Calculated electron affinity, ionisation energy and minimum direct gap of films with (001) faces

I run rev-vdW-DF2 calculations in CP2K for 8 films with (001) faces, and the table shows the resulting electron affinity, ionisation energy and minimum direct gap. These values use structures that I first relax with PBE.

```
crystal	crystal structure	film	electron affinity (eV)	ionisation energy (eV)	minimum direct gap (eV)
LaNbO4(001)	I4_1/a	11.7 Å	3.2	7.091	3.9
MgTi2O5(001)	Cmcm	5.1 Å	3.6	6.295	3.0
Na3AsS4(001)	P-42_1c	10.8 Å	4.4	6.098	1.7
RuP4(001)	P-1	11.7 Å	4.9	5.174	0.3
KSbSe2(001)	P2/c	12.5 Å	3.9	4.963	1.1
SiGe(001)	Pnma	10.3 Å, H-capped	3.8	4.545	0.7
BaAgO2(001)	Cmcm	8.7 Å	3.5	4.386	0.9
ScN(001)	rock salt	4.5 Å	3.1	3.651	0.5
```

The minimum direct gap ranges from 0.3 eV for RuP4(001) up to 3.9 eV for LaNbO4(001). As a rule, though not a strict one, a crystal with a larger minimum direct gap also has a higher ionisation energy. Compare BaAgO2(001) with RuP4(001). The minimum direct gap is 0.9 eV for BaAgO2(001) and 0.3 eV for RuP4(001). The ionisation energy is 4.386 eV and 5.174 eV. So BaAgO2(001) has the larger minimum direct gap and yet the lower ionisation energy. The crystals that contain oxygen (3 of them) have a mean minimum direct gap of 2.6 eV, the others one of 0.9 eV.